For 13 crystals that contain iron, I calculated the net spin moments per atom with PBEsol as implemented in Quantum ESPRESSO 7.5. The results are collected in the following table. The structures used here are those obtained from an earlier relaxation with PBE. The mean atomic mass follows from the formula alone and is not a result of the calculations.

\begin{tabular}{lrrr}
\hline
crystal & structure & net moment per atom (μB) & mean atomic mass (u) \\
\hline
Fe2NiIr & P4/mmm & 1.9 & 90.7 \\
MnFeCo6 & P4/mmm & 1.8 & 58.0 \\
FeCo2Pt & Cm & 1.7 & 92.2 \\
Fe2Co3Ni3 & P-4m2 & 1.5 & 58.1 \\
FeCoNiPd & Pmmm & 1.4 & 70.0 \\
MnFe2Ni7Pt2 & Pmmm & 1.2 & 80.6 \\
FeNi3 & P-6m2 & 1.1 & 58.0 \\
FePO4 & Cmcm & 0.8 & 25.1 \\
Sr2FeO3F & P4/nmm & 0.6 & 42.6 \\
TaFePb2O6 & Fm-3m & 0.5 & 74.7 \\
Ca2FeSbO6 & P2\_1/m & 0.5 & 35.4 \\
FeH4Cl2O2 & C2/m & 0.4 & 18.1 \\
Al2FeNi & Heusler & 0.0 & 42.1 \\
\hline
\end{tabular}

Fe2NiIr has the largest net spin moment per atom in the table, at 1.9 μB, while the smallest net spin moment per atom, 0.0 μB, belongs to Al2FeNi. As a rule, though with some exceptions, I find a larger net spin moment per atom for crystals whose mean atomic mass is higher. For MnFe2Ni7Pt2 and MnFeCo6, the trend is reversed: MnFe2Ni7Pt2 has the higher mean atomic mass of the two (80.6 u and 58.0 u), but the net spin moment per atom of MnFe2Ni7Pt2 (1.2 μB) is smaller than that of MnFeCo6 (1.8 μB). Averaged over the 4 crystals that contain cobalt, the net spin moment per atom is 1.6 μB. For the remaining crystals, the mean is 0.8 μB.